## Computed transverse speed of sound, Poisson's ratio and mean nearest-neighbour distance for crystals of two elements

For 14 crystals of two elements we calculated the transverse speed of sound, Poisson's ratio and mean nearest-neighbour distance with PBEsol, using VASP 6.6.1. The results are collected in the table below.

```
crystal    structure  transverse speed of sound (km/s)  Poisson's ratio  mean nearest-neighbour distance (Å)
YSb        NiAs type                             2.491             0.26                                3.094
Mg3Cd       P6_3/mmc                             2.633             0.26                                3.073
Ge3Pb          P-4m2                             2.085             0.27                                2.555
Ta3Al5          Pmmm                             2.969             0.28                                2.751
NaC         I4_1/acd                             3.085             0.28                                1.927
TiF2        fluorite                             3.765             0.29                                2.207
CrW        CsCl type                             3.072             0.30                                2.594
Al2Co           Cmcm                             3.501             0.32                                2.475
NbMo2         P4/mmm                             3.192             0.32                                2.738
AgMo          P2_1/m                             2.517             0.33                                2.629
SrRh2    cubic Laves                             2.262             0.34                                2.852
Ni7Si4         P-6m2                             3.165             0.35                                2.289
GaPt7          Fm-3m                             1.901             0.38                                2.761
NbV           P4/mmm                             1.810             0.43                                2.679
```

The transverse speed of sound of YSb (2.491 km/s) is close to that of AgMo (2.517 km/s), whereas their Poisson's ratios differ appreciably (0.26 and 0.33). The transverse speed of sound gives no useful indication of the Poisson's ratio for the crystals listed here.